Density, volume per atom and formation energy across a set of crystals of four elements

We calculated the density, volume per atom and formation energy of 16 crystals of four elements with PBE, using the unnamed code. The results are shown in the table below. The mean atomic mass is not a result of the calculations. It follows directly from the chemical formula.

```
crystal      structure  density (g/cm³)  volume per atom (Å³)  formation energy (eV/atom)  mean atomic mass (u)
ZnPb3Se3S          R3m             6.08                 32.62                     −0.4558                 119.5
PdIr3Si2Ge2         Pm            11.93                 15.39                     −0.5193                 110.6
ZrZn2AuPd4        R-3m            10.82                 16.20                     −0.5010                 105.6
CoAgSnSb        Pmn2_1             8.55                 19.76                      0.1308                 101.8
Cd3Hg2SeS4         R3m             5.80                 27.08                     −0.4488                  94.6
HgSiSnO            R3m             6.28                 24.01                     −0.1435                  90.8
CoPtSiGe            Pm            10.25                 14.37                     −0.4662                  88.7
Zr2HfTa3N6        Pmm2            12.05                 11.35                     −1.2741                  82.3
AlGa3In2As6       P3m1             4.94                 25.62                     −0.2978                  76.3
Zr2Hf2NbN5         R3m             9.96                 11.71                     −1.5542                  70.2
Al2CuAgSe4         I-4             4.74                 23.70                     −0.6146                  67.7
SrLi2PbN2         Fmmm             5.23                 17.82                     −0.1530                  56.1
La2YTi3O9       P4/mmm             5.97                 12.14                     −3.0965                  43.6
La2ScAl3O9       P-3m1             5.70                 10.64                     −3.1073                  36.5
Li4AgAuF10        Amm2             3.62                 14.99                     −1.9738                  32.7
YAl4GaN6            C2             4.94                  9.81                     −0.9365                  29.2
```

- As a rule, crystals with a larger volume per atom also have a higher formation energy, though the rule does not hold in every case.
- We can see an exception when we compare ZnPb3Se3S with CoAgSnSb. ZnPb3Se3S has the larger volume per atom (32.62 Å³ against 19.76 Å³), and yet its formation energy of −0.4558 eV/atom is lower than the 0.1308 eV/atom of CoAgSnSb.
- Of all the crystals in the table, ZnPb3Se3S has the largest volume per atom, at 32.62 Å³, and YAl4GaN6 has the smallest volume per atom, at 9.81 Å³.
- Taking the mean volume per atom over the 3 crystals that contain selenium gives 27.80 Å³. For the remaining crystals, the mean is 15.68 Å³.